The volume per atom, net spin moment per atom and formation energy given here for 13 crystals that contain oxygen are computed values. They come from PBE+U calculations carried out with VASP. The mean atomic mass is derived from the formula of each crystal. It is not an output of the calculations.

| crystal | structure | mean atomic mass (u) | volume per atom (Å³) | net moment per atom (μB) | formation energy (eV/atom) |
|---|---|---|---|---|---|
| CrP2O7 | P2_1 | 22.59 | 13.0 | 0.20 | -2.46 |
| V2S2O11 | C2/c | 22.80 | 13.6 | 0.00 | -2.00 |
| CrCuP2O7 | C2 | 26.32 | 11.2 | 0.27 | -2.31 |
| CrRuO4 | Pc | 36.18 | 10.6 | 0.00 | -1.78 |
| Mn3FeAg2O8 | Pmc2_1 | 40.31 | 10.9 | 1.07 | -1.47 |
| Ni7PbO12 | R-3 | 40.50 | 9.8 | 0.40 | -0.96 |
| Ba2Sr3Cr5O15 | P4mm | 41.50 | 12.1 | 0.13 | -2.55 |
| Rb2Mn3O4 | C2/c | 44.42 | 17.5 | 0.00 | -1.79 |
| Co3Cu3WO8 | R-3m | 45.28 | 11.2 | 0.53 | -1.17 |
| Rb2TaVO6 | C2/m | 49.88 | 16.3 | 0.00 | -2.65 |
| Sr2In2NiO6 | Cmce | 50.87 | 14.9 | 0.15 | -2.12 |
| La3VSnO8 | Cmcm | 54.95 | 16.1 | 0.00 | -3.24 |
| Cs2VTl3O4 | Ibam | 99.39 | 32.6 | 0.00 | -1.44 |

Of the crystals listed, 4 contain vanadium. These have a mean net spin moment per atom of 0.00 μB, compared with 0.31 μB for the remainder. Crystals with a larger volume per atom tend to have a smaller net spin moment per atom. The trend is not strict. An example against the trend is CrP2O7. Its volume per atom of 13.0 Å³ exceeds the 10.6 Å³ of CrRuO4. Its net spin moment per atom of 0.20 μB is nonetheless larger than that of CrRuO4, which is 0.00 μB.